### Results for yttrium-doped crystals: change in volume per atom and distance to the site's neighbours

Calculations with MACE-MPA-0 in MACE 0.3.16 yield the change in volume per atom and distance to the site's neighbours of 15 yttrium-doped crystals, which the table collects.

```json
[
  {"crystal": "BaH2", "crystal structure": "Pnma", "defect": "Y-doped, cell of 24 atoms", "change in volume (%)": -4.839, "mean distance to neighbours (Å)": 2.34},
  {"crystal": "LaC2", "crystal structure": "I4/mmm", "defect": "Y-doped, cell of 24 atoms", "change in volume (%)": -2.114, "mean distance to neighbours (Å)": 2.75},
  {"crystal": "La2Ti2O7", "crystal structure": "Cmc2_1", "defect": "Y-doped, cell of 44 atoms", "change in volume (%)": -0.957, "mean distance to neighbours (Å)": 2.38},
  {"crystal": "La3Ag4Sn4", "crystal structure": "Immm", "defect": "Y-doped, cell of 33 atoms", "change in volume (%)": -0.949, "mean distance to neighbours (Å)": 3.28},
  {"crystal": "InN", "crystal structure": "wurtzite", "defect": "Y-doped, cell of 48 atoms", "change in volume (%)": 0.618, "mean distance to neighbours (Å)": 2.26},
  {"crystal": "Sc4C3", "crystal structure": "I-43d", "defect": "Y-doped, cell of 56 atoms", "change in volume (%)": 0.832, "mean distance to neighbours (Å)": 2.38},
  {"crystal": "Li", "crystal structure": "bcc", "defect": "Y-doped, cell of 54 atoms", "change in volume (%)": 0.998, "mean distance to neighbours (Å)": 3.17},
  {"crystal": "LuPO4", "crystal structure": "I4_1/amd", "defect": "Y-doped, cell of 36 atoms", "change in volume (%)": 1.001, "mean distance to neighbours (Å)": 2.35},
  {"crystal": "HfNb3C4", "crystal structure": "R-3m", "defect": "Y-doped, cell of 32 atoms", "change in volume (%)": 1.434, "mean distance to neighbours (Å)": 2.38},
  {"crystal": "HfNF", "crystal structure": "half-Heusler", "defect": "Y-doped, cell of 48 atoms", "change in volume (%)": 1.601, "mean distance to neighbours (Å)": 2.34},
  {"crystal": "Sc3Al2N5", "crystal structure": "C2/m", "defect": "Y-doped, cell of 30 atoms", "change in volume (%)": 2.031, "mean distance to neighbours (Å)": 2.31},
  {"crystal": "MgZn2O3", "crystal structure": "Cm", "defect": "Y-doped, cell of 36 atoms", "change in volume (%)": 3.150, "mean distance to neighbours (Å)": 2.17},
  {"crystal": "Zn3CdO4", "crystal structure": "Pm", "defect": "Y-doped, cell of 32 atoms", "change in volume (%)": 3.157, "mean distance to neighbours (Å)": 2.16},
  {"crystal": "ScSbO4", "crystal structure": "Cmmm", "defect": "Y-doped, cell of 24 atoms", "change in volume (%)": 3.181, "mean distance to neighbours (Å)": 2.23},
  {"crystal": "Hf2SiSnO8", "crystal structure": "I-4m2", "defect": "Y-doped, cell of 24 atoms", "change in volume (%)": 4.048, "mean distance to neighbours (Å)": 2.20}
]
```

Of the crystals in the table, Y-doped Hf2SiSnO8 has the largest change in volume per atom, 4.048 %, and Y-doped BaH2 the smallest change in volume per atom, -4.839 %. A larger change in volume per atom is, for the most part, accompanied by a smaller distance to the site's neighbours.

Y-doped Li and Y-doped BaH2 go against this tendency: Y-doped Li has the larger change in volume per atom of the two (0.998 % against -4.839 %), yet its distance to the site's neighbours, 3.17 Å, is larger than that of Y-doped BaH2, 2.34 Å. The 3 crystals that contain lanthanum have a mean change in volume per atom of -1.340 %, the others one of 1.434 %. Similar changes in volume per atom, 0.998 % and 1.001 %, go with clearly different distances to the site's neighbours in Y-doped Li and Y-doped LuPO4: 3.17 Å and 2.35 Å.